# Table of band gap, ionisation energy and electron affinity for films with (110) faces

Using CP2K with PBE+D4, the band gap, ionisation energy and electron affinity were calculated for 9 films with (110) faces. The table shows the results.

```
crystal	crystal structure	film	band gap (eV)	ionisation energy (eV)	electron affinity (eV)
In5Sb2P3(110)	–	10 Å, Sb at the surface	0.17	4.1	3.92
In5P3N2(110)	–	10 Å, N at the surface	0.19	4.8	4.59
SrCaSbI(110)	P4/mmm	16.5 Å	0.25	3.4	3.18
GaP(110)	zinc blende	7.7 Å	1.27	5.3	4.04
SrH2(110)	fluorite	10.4 Å	1.38	3.2	1.77
CdSe(110)	zinc blende	4.3 Å	1.96	5.8	3.84
RbH(110)	rock salt	16.8 Å	2.36	3.1	0.75
LiH(110)	rock salt	12.6 Å	3.08	4.3	1.22
KCl(110)	CsCl type	13.6 Å	4.26	5.4	1.18
```

For the electron affinity, the extremes are In5P3N2(110) at 4.59 eV and RbH(110) at 0.75 eV. In most cases, a crystal with a larger electron affinity has a smaller band gap. Compare In5P3N2(110) with In5Sb2P3(110). The electron affinity of In5P3N2(110) is larger (4.59 eV against 3.92 eV), while its band gap is larger (0.19 eV against 0.17 eV).